We report the Debye temperature and density of 6 crystals that contain nitrogen, calculated at the PET-OMAD-S level with UPET.

```
crystal,structure,elastic Debye temperature (K),density (g/cm³)
ZrSi4GeN8,R3m,939.43,4.856
La3Ge2N3O4,I-4m2,538.61,7.344
WMoN2,Pmm2,470.85,12.778
AlGa2AsPN,C222_1,455.61,4.643
Zr4P3N,Pm-3m,448.19,5.934
Y2GaN3,P3m1,333.46,5.096
```

The density is highest for WMoN2 (12.778 g/cm³) and lowest for AlGa2AsPN (4.643 g/cm³). Here the density and the Debye temperature appear largely unrelated. Not all of these crystals are known to be makeable, since calculations of this kind cannot show that, and some exist only on paper.